### Band gap, mean nearest-neighbour distance and ionisation energy of films that contain cadmium

Using VASP and PBEsol, we calculated the band gap, mean nearest-neighbour distance and ionisation energy of 16 films that contain cadmium, and the table that follows lists them for each crystal.

| crystal | crystal structure | film | band gap (eV) | mean nearest-neighbour distance (Å) | ionisation energy (eV) |
|---|---|---|---|---|---|
| CdSb(001) | Pbca | 17.1 Å | 0.395 | 2.787 | 4.43 |
| Cd2Hg3Te4Se(100) | Imm2 | 9.1 Å | 0.858 | 2.709 | 5.11 |
| Cd5Te2S3(110) | – | 10 Å, Te at the surface | 0.878 | 2.535 | 4.94 |
| Cd2PCl(11-20) | P3m1 | 8.6 Å | 0.887 | 2.490 | 5.35 |
| HgCdTe2(110) | Pmc2_1 | 8.0 Å | 0.998 | 2.751 | 5.10 |
| Cd3Se2S(010) | Cmc2_1 | 11.0 Å | 1.232 | 2.529 | 5.77 |
| MgZn2CdO4(010) | Cm | 6.6 Å | 1.436 | 1.937 | 5.89 |
| Cd2TeSe(100) | Pmn2_1 | 8.9 Å | 1.571 | 2.641 | 5.60 |
| Zn4CdTe2Se3(11-20) | R3m | 8.3 Å | 1.648 | 2.480 | 5.46 |
| Cd5SeS4(100) | Imm2 | 6.2 Å | 1.693 | 2.487 | 5.82 |
| MgZn2CdTe4(010) | Cm | 8.8 Å | 1.846 | 2.639 | 5.39 |
| Cd2HgF6(100) | Immm | 7.7 Å | 2.061 | 2.299 | 7.42 |
| MgCdTe2(11-20) | P3m1 | 6.9 Å | 2.178 | 2.751 | 5.64 |
| Be4CdSe2S3(11-20) | R3m | 5.4 Å | 2.308 | 2.110 | 6.21 |
| MgCdTeS(11-20) | P3m1 | 4.3 Å | 2.664 | 2.486 | 6.11 |
| V2CdO6(010) | C2/m | 7.2 Å | 2.773 | 1.740 | 7.52 |

As for the mean nearest-neighbour distance, the two ends of the range are marked by CdSb(001) with 2.787 Å and by V2CdO6(010) with 1.740 Å. On the whole, the mean nearest-neighbour distance falls as the ionisation energy rises: where the ionisation energy is higher, the mean nearest-neighbour distance is usually smaller. Not every pair follows the trend. Compare MgCdTe2(11-20) and Cd5Te2S3(110): the ionisation energy is 5.64 eV for MgCdTe2(11-20) and 4.94 eV for Cd5Te2S3(110), while the mean nearest-neighbour distance is 2.751 Å and 2.535 Å, so here the mean nearest-neighbour distance is larger for the crystal whose ionisation energy is higher. Compare Cd2HgF6(100) and V2CdO6(010): their ionisation energy is almost the same (7.42 eV and 7.52 eV), but their mean nearest-neighbour distance clearly differs, 2.299 Å against 1.740 Å.